**Longitudinal speed of sound and maximum zone-centre phonon frequency without LO shift of crystals of space group Cc from calculation**

Here we gather the calculated longitudinal speed of sound and maximum zone-centre phonon frequency without LO shift of 11 crystals of space group Cc. Every value was obtained with PET-MAD-S 1.6 using UPET.

| crystal | longitudinal speed of sound (km/s) | max. phonon at Γ, no LO shift (cm⁻¹) |
|---|---|---|
| BiSbTe3 | 1.98 | 163.85 |
| SrLa2P2Cl2 | 3.96 | 297.02 |
| NaHgAsS3 | 3.02 | 362.04 |
| Si2Ge3Sn | 5.12 | 393.07 |
| AlAuS3 | 3.86 | 441.99 |
| ZrTi3Si4 | 7.48 | 469.31 |
| AlGaS3 | 4.92 | 496.07 |
| Si5GeP8 | 6.52 | 526.05 |
| TiWO5 | 5.46 | 977.60 |
| Si3Ge3N8 | 9.12 | 986.85 |
| HfSi3Ge2N8 | 7.82 | 1025.82 |

If we order the crystals by maximum zone-centre phonon frequency without LO shift, we see that those with a higher maximum zone-centre phonon frequency without LO shift mostly also have a higher longitudinal speed of sound, though not in every case. Compare TiWO5 with ZrTi3Si4: TiWO5 has the higher maximum zone-centre phonon frequency without LO shift, 977.60 cm⁻¹ against 469.31 cm⁻¹, while its longitudinal speed of sound of 5.46 km/s is lower than the 7.48 km/s of ZrTi3Si4. If we separate out the 5 crystals that contain silicon, their mean longitudinal speed of sound is 7.21 km/s, while the others average 3.87 km/s.